The table lists the c-axis Drude plasma energy and c-axis product of resistivity and mean free path of 10 elemental crystals, calculated with LDA in FLEUR MaX-R8.1. Before the calculations, each structure was relaxed using PBEsol.

\begin{tabular}{lrr}
\hline
crystal & c-axis Drude plasma energy (eV) & c-axis product of resistivity and mean free path (×10⁻¹⁶ Ω m²) \\
\hline
Be & 4.709 & 25.60 \\
Hf & 4.400 & 11.26 \\
Ti & 4.023 & 9.66 \\
Zr & 4.529 & 9.27 \\
Mg & 8.296 & 8.65 \\
Zn & 9.991 & 8.41 \\
In & 10.583 & 6.56 \\
Sc & 5.120 & 5.04 \\
Re & 8.980 & 4.42 \\
Ru & 9.581 & 3.80 \\
\hline
\end{tabular}

Crystals with a larger c-axis product of resistivity and mean free path mostly have a lower c-axis Drude plasma energy. Be and Ti run counter to this tendency. The c-axis product of resistivity and mean free path of Be (25.60 ×10⁻¹⁶ Ω m²) exceeds that of Ti (9.66 ×10⁻¹⁶ Ω m²), whereas the c-axis Drude plasma energy of Be (4.709 eV) is higher than that of Ti (4.023 eV). The c-axis product of resistivity and mean free path is largest for Be, at 25.60 ×10⁻¹⁶ Ω m², and smallest for Ru, at 3.80 ×10⁻¹⁶ Ω m².